The density of states near the Fermi level and maximum atomic spin moment given here for 6 crystals of space group Cmmm were obtained by calculation, with SCAN as the method and VASP 6.6.1 as the code. The structures used here were relaxed beforehand with PBE, a separate method from the one used for the properties.

```
crystal    DOS within 0.2 eV of the Fermi level (states/eV per atom)  max. spin moment of an atom (μB)
Ni3Pt                                                            0.9                              0.95
Fe7Pt                                                            0.7                              2.92
Fe7Co                                                            0.7                              2.68
NbRuO4                                                           0.3                              0.96
ZrHfCr2N4                                                        0.3                              2.92
TaRuO4                                                           0.3                              0.86
```

For Ni3Pt and NbRuO4, the maximum atomic spin moment is almost equal, at 0.95 μB and 0.96 μB, whereas the density of states near the Fermi level is clearly different, at 0.9 states/eV per atom and 0.3 states/eV per atom. The maximum atomic spin moment gives little indication of the density of states near the Fermi level here, since the two do not follow each other in any clear way.